# Computed density of states near the Fermi level and work function of films with (100) faces

This table lists density of states near the Fermi level and work function for 13 films with (100) faces. All values were calculated with WC in SIESTA. Geometries were taken from a PBEsol relaxation done beforehand.

\begin{tabular}{lrrrr}
\hline
crystal & crystal structure & film & DOS within 0.2 eV of the Fermi level (states/eV per atom) & work function (eV) \\
\hline
Zr5CN4(100) & C2/m & 14.0 Å & 0.315 & 3.17 \\
Pd2SiGe(100) & Pmn2\_1 & 7.0 Å & 0.344 & 4.46 \\
PdSi(100) & Pnma & 11.1 Å & 0.359 & 4.80 \\
BaSrSi4(100) & I-4m2 & 9.0 Å & 0.363 & 2.53 \\
BaAl4(100) & I4/mmm & 11.3 Å & 0.427 & 3.12 \\
CuAuSn8(100) & C222 & 9.7 Å & 0.484 & 4.21 \\
TiSi(100) & Pnma & 12.9 Å & 0.507 & 2.67 \\
TaNb3S8(100) & Cmmm & 12.7 Å & 0.553 & 4.99 \\
NiGe(100) & Pnma & 5.3 Å & 0.630 & 4.46 \\
TaWGe4(100) & Cmmm & 4.7 Å & 0.774 & 4.43 \\
Co2C(100) & Pnnm & 8.6 Å & 0.963 & 4.39 \\
FeCoNi(100) & I4mm & 6.1 Å & 0.983 & 3.99 \\
ZrTa2(100) & I4/mmm & 8.4 Å & 1.290 & 3.01 \\
\hline
\end{tabular}

The work function does not follow the density of states near the Fermi level in any clear way here. The work function ranges from 2.53 eV for BaSrSi4(100) to 4.99 eV for TaNb3S8(100). Compare PdSi(100) with BaSrSi4(100). Their densities of states near the Fermi level nearly match, at 0.359 states/eV per atom and 0.363 states/eV per atom. Their work functions do not, at 4.80 eV and 2.53 eV.